The table lists the effective hole mass, band gap and mean nearest-neighbour distance of 6 sheets that contain germanium, all calculated with rev-vdW-DF2 in CP2K.

| crystal | form | hole mass (mₑ) | band gap (eV) | mean nearest-neighbour distance (Å) |
|---|---|---|---|---|
| GeTe | single layer | 0.153 | 0.9 | 2.7616 |
| Ge2SeS | 2 layers | 0.470 | 1.2 | 2.5085 |
| GeSb2Te3Se | single layer | 0.925 | 0.7 | 2.9596 |
| ScGeBiTe4 | single layer | 0.475 | 1.0 | 2.9906 |
| GeS | single layer | 0.328 | 1.7 | 2.4424 |
| GeSe | single layer | 0.205 | 1.2 | 2.5577 |

Where the band gap is larger, the mean nearest-neighbour distance is usually smaller. An exception is ScGeBiTe4 against GeTe: ScGeBiTe4 has the larger band gap of the two (1.0 eV against 0.9 eV), yet its mean nearest-neighbour distance of 2.9906 Å is larger than that of GeTe (2.7616 Å). Of all entries, GeS shows the largest band gap and GeSb2Te3Se the smallest, with 1.7 eV and 0.7 eV respectively. On average, the band gap is 0.9 eV for the 3 crystals that contain tellurium and 1.4 eV for the rest.